For 9 crystals of space group C2/m, the table gives volume per atom and band gap. The values come from HISS calculations run in the unnamed code. Mean atomic masses come straight from the formulas, not from the calculations.

\begin{tabular}{lrrr}
\hline
crystal & volume per atom (Å³) & band gap (eV) & mean atomic mass (u) \\
\hline
Nb2O5 & 13.7 & 4.56 & 38 \\
AlGa2Ag3O6 & 11.5 & 3.20 & 49 \\
SnPb3Te4 & 33.7 & 0.95 & 156 \\
Ti2NiS4 & 15.9 & 0.00 & 40 \\
TaIr5 & 14.4 & 0.00 & 190 \\
AlGa2Au3O6 & 11.6 & 2.12 & 71 \\
Ga2O3 & 10.3 & 5.53 & 37 \\
PdPt3Si8 & 15.6 & 0.00 & 76 \\
TaPd5 & 15.0 & 0.00 & 119 \\
\hline
\end{tabular}

On the whole, band gap runs against volume per atom: where the volume per atom is larger, the band gap tends to be smaller. Compare SnPb3Te4 with TaIr5. SnPb3Te4 has the larger volume per atom, 33.7 Å³ against 14.4 Å³, and still its band gap of 0.95 eV is larger than the 0.00 eV of TaIr5. Split by whether they contain oxygen, the crystals differ in mean volume per atom: 11.8 Å³ for those 4, 18.9 Å³ for the others.